Films with (010) faces that contain arsenic and their minimum direct gap and mean nearest-neighbour distance

For 9 films with (010) faces that contain arsenic, the minimum direct gap and mean nearest-neighbour distance were calculated with LDA using GPAW and are given below.

| crystal | crystal structure | film | minimum direct gap (eV) | mean nearest-neighbour distance (Å) |
|---|---|---|---|---|
| GaAlAs2(010) | Cm | 4.0 Å | 1.877 | 2.3824 |
| Ga3AsP2(010) | Imm2 | 11.7 Å | 1.429 | 2.3544 |
| Al2In2As3P(010) | Cm | 8.2 Å | 1.424 | 2.4312 |
| AlGa4As5(010) | Cm | 8.0 Å | 1.151 | 2.4222 |
| AlIn2As2P(010) | Cm | 6.2 Å | 0.857 | 2.4372 |
| In3As2P(010) | Imm2 | 12.7 Å | 0.708 | 2.5425 |
| BaZn2As2(010) | Pnma | 8.4 Å | 0.677 | 2.5719 |
| AlGa2In2As5(010) | Cm | 6.1 Å | 0.572 | 2.4673 |
| Ga2InAs3(010) | Imm2 | 18.3 Å | 0.572 | 2.4564 |

Crystals with a larger minimum direct gap tend to have a smaller mean nearest-neighbour distance. One departure is seen for In3As2P(010), whose minimum direct gap of 0.708 eV is larger than the 0.572 eV of Ga2InAs3(010), while its mean nearest-neighbour distance of 2.5425 Å is larger than the 2.4564 Å of Ga2InAs3(010). Averaged over the 5 crystals that contain indium, the minimum direct gap is 0.827 eV, compared with 1.284 eV for the rest of the table.